# Crystals with the antifluorite structure: minimum direct gaps

Below are calculated values of minimum direct gaps for 8 crystals with the antifluorite structure. The calculations used PBE0@PBE in GPAW 26.7.0. Structures were relaxed beforehand with r2SCAN. Unlike the other columns, the mean atomic mass follows directly from the formula.

| crystal | minimum direct gap (eV) | mean atomic mass (u) |
|---|---|---|
| Li2Te | 4.61 | 47.16 |
| K2S | 4.19 | 36.75 |
| Rb2Se | 3.69 | 83.30 |
| K2Te | 3.62 | 68.60 |
| Rb2Te | 3.50 | 99.51 |
| Mg2Si | 3.15 | 25.56 |
| Ca2Si | 1.77 | 36.08 |
| Sr2Si | 1.44 | 67.78 |

The largest minimum direct gap here is 4.61 eV, for Li2Te. The smallest is 1.44 eV, for Sr2Si. Knowing the mean atomic mass of a crystal in this table says little about its minimum direct gap. Mg2Si 3.15 eV, Ca2Si 1.77 eV, Sr2Si 1.44 eV: one element is replaced by the one below it in the same group. The minimum direct gap goes down every time. A similar mean atomic mass does not mean a similar minimum direct gap. K2S has 36.75 u and 4.19 eV, while Ca2Si has 36.08 u and 1.77 eV. Split the table into the 3 crystals that contain silicon and the rest. The mean minimum direct gap is 2.12 eV for the first group and 3.92 eV for the second.